### Crystals of space group P2_1 that contain nitrogen compared by lattice parameter c, lattice parameter b, shear modulus and bulk modulus

Using MACE with MACE-MPA-0, we calculated the lattice parameter c, lattice parameter b, shear modulus and bulk modulus of 10 crystals of space group P2_1 that contain nitrogen. Here are the numbers.

```
crystal	c (Å)	b (Å)	shear modulus (GPa)	bulk modulus (GPa)
YAlInN3	6.0855	5.433	50.69	125.75
Mg2SiSnN4	6.7749	5.188	72.46	136.78
Mg2SiGeN4	6.5761	5.124	91.30	154.76
Zn3WN4	6.7209	5.443	38.30	96.05
SiGeN2O	5.4455	5.029	69.01	91.80
HfNbNO3	5.3506	5.115	79.93	171.02
TiNbNO3	5.2077	5.003	72.74	166.43
ZrNbNO3	5.3921	5.144	82.18	176.22
HfSiN2O	5.9623	5.090	32.52	53.52
Al2GaAsN2	5.9839	5.446	54.47	124.42
```

Crystals with a higher shear modulus tend to have a higher bulk modulus as well, though not in every case. The trend does not hold for Mg2SiGeN4 and HfNbNO3. The shear modulus is 91.30 GPa for Mg2SiGeN4 and 79.93 GPa for HfNbNO3, while the bulk modulus is 154.76 GPa for Mg2SiGeN4, which is lower than the 171.02 GPa of HfNbNO3.

The same happens with SiGeN2O and YAlInN3. The shear modulus of SiGeN2O, at 69.01 GPa, is higher than the 50.69 GPa of YAlInN3, but the bulk modulus of SiGeN2O is lower, at 91.80 GPa against 125.75 GPa. The mean bulk modulus is 171.22 GPa for the group of 3 crystals that contain niobium, against 111.87 GPa outside that group.